The ionisation energy and band gap of films with (010) faces

For this part of the work we calculated the ionisation energy and band gap of 17 films with (010) faces, using WC as implemented in GPAW 26.7.0, and the results are collected in the table below. We took the crystal structures as relaxed earlier with PBEsol.

| crystal | crystal structure | film | ionisation energy (eV) | band gap (eV) |
|---|---|---|---|---|
| Si5Sn(010) | Imm2 | 5.9 Å, H-capped | 4.27 | 1.138 |
| Al2GaIn2P5(010) | Cm | 7.9 Å | 5.45 | 1.360 |
| HfTiSe4(010) | Pc | 6.5 Å | 5.98 | 1.016 |
| Ta2O5(010) | Cmmm | 19.5 Å | 5.67 | 0.708 |
| SnS(010) | Pnma | 6.0 Å | 4.87 | 0.732 |
| AlGaInP3(010) | Cm | 7.9 Å | 5.42 | 1.330 |
| GaInN2(010) | – | 12 Å, In at the surface | 5.17 | 0.557 |
| Sb4Te3Se3(010) | C2/m | 4.2 Å | 4.86 | 1.321 |
| HfO2(010) | P2_1/c | 10.3 Å | 3.62 | 1.923 |
| Sn2Pb3Te3Se2(010) | Imm2 | 12.5 Å | 4.19 | 0.529 |
| Al2Ga3AsP4(010) | Cm | 5.8 Å | 5.46 | 0.342 |
| GaIn2As2P(010) | Cm | 6.2 Å | 5.01 | 0.417 |
| YGa2InN4(010) | – | 12 Å, Y at the surface | 2.99 | 0.756 |
| Al2GaP3(010) | Imm2 | 17.4 Å | 5.55 | 1.057 |
| TiO2(010) | Pbca | 13.8 Å | 7.80 | 2.173 |
| ScAlInN3(010) | Imm2 | 4.5 Å | 4.42 | 1.331 |
| GaIn2P3(010) | Imm2 | 18.2 Å | 5.07 | 1.013 |

Among these crystals, TiO2(010) has the largest band gap, at 2.173 eV, while Al2Ga3AsP4(010) has the smallest, at 0.342 eV. Knowing the ionisation energy of a crystal in this table tells us little about its band gap.